The table below collects the Debye temperature, density, bulk modulus and Poisson's ratio for 6 crystals that contain sodium. Every value comes from a PBEsol calculation carried out in the unnamed plane-wave code.

| crystal | structure | elastic Debye temperature (K) | density (g/cm³) | bulk modulus (GPa) | Poisson's ratio |
|---|---|---|---|---|---|
| NaYSeS | Cm | 311.4 | 3.937 | 44.3 | 0.23 |
| NaScNCl | R3m | 501.1 | 3.095 | 71.5 | 0.24 |
| Ba3Na3BiP2 | P-6 | 221.3 | 4.581 | 31.9 | 0.24 |
| NaSbTe2 | R-3m | 190.7 | 5.375 | 31.0 | 0.26 |
| Na2In3AgS6 | C2/m | 305.8 | 4.754 | 59.8 | 0.29 |
| Th3Na | Cu3Au type | 160.3 | 9.838 | 48.7 | 0.30 |

The density is highest for Th3Na, with 9.838 g/cm³, and lowest for NaScNCl, with 3.095 g/cm³. In general, the density runs against the Debye temperature: where the Debye temperature is higher, the density is usually lower. One departure from this trend is Na2In3AgS6: its Debye temperature of 305.8 K is higher than that of Ba3Na3BiP2 (221.3 K), yet its density, 4.754 g/cm³, is higher than the 4.581 g/cm³ of Ba3Na3BiP2.